Crystals of space group P3m1 compared by elastic constant C12, shear modulus and minimum direct gap

What follows is a table of elastic constant C12, shear modulus and minimum direct gap for 7 crystals of space group P3m1, all of it calculated with r2SCAN in VASP.

\begin{tabular}{lrrr}
\hline
crystal & C12 (GPa) & shear modulus (GPa) & minimum direct gap (eV) \\
\hline
B3P2N & 136.2 & 154.0 & 1.280 \\
Al2GaSb3 & 33.3 & 32.8 & 0.852 \\
Pb3TeSeS & 26.6 & 28.4 & 0.840 \\
Cd4TeS3 & 45.6 & 16.0 & 0.287 \\
MgCdHgSe3 & 40.5 & 15.4 & 0.646 \\
Cd2TeS & 39.2 & 14.9 & 0.475 \\
Cd2HgTe3 & 31.0 & 14.0 & 0.391 \\
\hline
\end{tabular}

The largest minimum direct gap in the table belongs to B3P2N, at 1.280 eV, and the smallest to Cd4TeS3, at 0.287 eV. I see a general tendency for the minimum direct gap to be larger when the shear modulus is higher. It is a tendency, not a law.

Cd4TeS3 and Cd2TeS break the pattern. With 16.0 GPa, Cd4TeS3 has the higher shear modulus (against 14.9 GPa for Cd2TeS), while its minimum direct gap of 0.287 eV is smaller than the 0.475 eV of Cd2TeS. Splitting the table in two, I get a mean minimum direct gap of 0.450 eV for the 4 crystals that contain cadmium and of 0.991 eV for the rest.